**Calculated distance to the site's neighbours and change in volume per atom for point defects in crystals that contain copper**

For 10 point defects in crystals that contain copper, distance to the site's neighbours and change in volume per atom were calculated with r2SCAN using VASP. The results are listed below.

```
crystal     crystal structure                      defect  mean distance to neighbours (Å)  change in volume (%)
LaCu2Si2               I4/mmm                      25% Pd                            2.465                   2.1
Cu3AsS4                 P-43m  Cl-doped, cell of 32 atoms                            2.540                   1.3
GaCuSe2                 I-42d                    12.5% Mg                            2.558                   2.9
Ca3Cu8                  Im-3m                    6.25% Cd                            2.612                   3.7
BaCuP                P6_3/mmc   S-doped, cell of 24 atoms                            2.627                   0.1
ZnCuTeS                   R3m                    14.3% Sb                            2.659                   3.4
CuAgSn                 I4/mmm                      25% Zn                            2.758                  −4.1
CuAuSn2                  P3m1                    5.56% In                            2.759                  −0.3
Ta2Cu3Ag                 P3m1                     12.5% W                            2.817                  −0.8
Cu2ZnSnSe4              I-42m  Bi-doped, cell of 40 atoms                            2.824                   4.4
```

Change in volume per atom does not follow distance to the site's neighbours in any clear way across this table.